### Table of substitution energy and change in volume per atom for point defects in crystals that contain germanium

Here we look at 8 point defects in crystals that contain germanium. Their substitution energy and change in volume per atom were calculated in VASP with PBEsol, and the table below shows the results.

<table>
<tr><th>crystal</th><th>crystal structure</th><th>defect</th><th>substitution energy (eV)</th><th>change in volume (%)</th></tr>
<tr><td>Ge3N4</td><td>P6_3/m</td><td>Si-doped, cell of 28 atoms</td><td>-2.39</td><td>-1.35</td></tr>
<tr><td>ZnCu2GeTe4</td><td>I-42m</td><td>Mn-doped, cell of 32 atoms</td><td>0.64</td><td>1.37</td></tr>
<tr><td>Pd6Si2Ge</td><td>P-62m</td><td>Au-doped, cell of 27 atoms</td><td>0.76</td><td>0.58</td></tr>
<tr><td>V3Ge</td><td>Pm-3n</td><td>Al-doped, cell of 32 atoms</td><td>1.06</td><td>0.38</td></tr>
<tr><td>Si2GeSnC2</td><td>P3m1</td><td>Bi-doped, cell of 24 atoms</td><td>2.08</td><td>5.70</td></tr>
<tr><td>Cd2GeSnO6</td><td>R3</td><td>In-doped, cell of 40 atoms</td><td>2.30</td><td>3.85</td></tr>
<tr><td>GeO2</td><td>P4_2/mnm</td><td>Bi-doped, cell of 24 atoms</td><td>4.20</td><td>7.84</td></tr>
<tr><td>Mg2SiGeN4</td><td>P2_1</td><td>Sb-doped, cell of 32 atoms</td><td>5.96</td><td>4.26</td></tr>
</table>

As for the change in volume per atom, the two ends of the range are marked by Bi-doped GeO2 with 7.84 % and by Si-doped Ge3N4 with -1.35 %. If you plot the change in volume per atom against the substitution energy, most points follow a rising trend, so a higher substitution energy usually means a larger change in volume per atom. You can see an exception in Al-doped V3Ge and Mn-doped ZnCu2GeTe4: Al-doped V3Ge has the higher substitution energy of the two, 1.06 eV compared with 0.64 eV, and still its change in volume per atom (0.38 %) is smaller than that of Mn-doped ZnCu2GeTe4 (1.37 %).